The table holds calculated densities of states near the Fermi level of 10 crystals of space group P-62m. Method: rSCAN. Program: VASP 6.6.1. These calculations start from structures relaxed with another method, r2SCAN. No calculation is needed for the mean atomic mass. The formula gives it.

| crystal | mean atomic mass (u) | DOS within 0.2 eV of the Fermi level (states/eV per atom) |
|---|---|---|
| ScAgSn | 91 | 0.19 |
| ScHf5 | 156 | 0.63 |
| LiHf5 | 150 | 1.07 |
| ZrRuP | 74 | 0.62 |
| Ta2NbN3 | 83 | 0.11 |
| TiCrP | 44 | 0.49 |
| Hf5Cd | 167 | 0.68 |
| ZrRuAs | 89 | 0.63 |
| HfAgSn | 135 | 0.76 |
| Hf5Ta | 179 | 1.02 |

Sorted by mean atomic mass, the crystals show a mostly rising density of states near the Fermi level. A crystal with a higher mean atomic mass usually has a higher density of states near the Fermi level. ScAgSn does not follow this. Its mean atomic mass is higher than that of ZrRuP, 91 u against 74 u. Yet its density of states near the Fermi level is lower: 0.19 states/eV per atom against 0.62 states/eV per atom.

ScHf5 and HfAgSn likewise do not follow the tendency. For ScHf5, the mean atomic mass is 156 u. For HfAgSn, it is 135 u. The density of states near the Fermi level is 0.63 states/eV per atom for ScHf5 and 0.76 states/eV per atom for HfAgSn. So ScHf5 has the higher mean atomic mass, but its density of states near the Fermi level is lower. Of the crystals in the table, 5 contain hafnium. Mean density of states near the Fermi level of this group: 0.83 states/eV per atom. Mean density of states near the Fermi level of the others: 0.41 states/eV per atom. The density of states near the Fermi level is highest for LiHf5 (1.07 states/eV per atom) and lowest for Ta2NbN3 (0.11 states/eV per atom).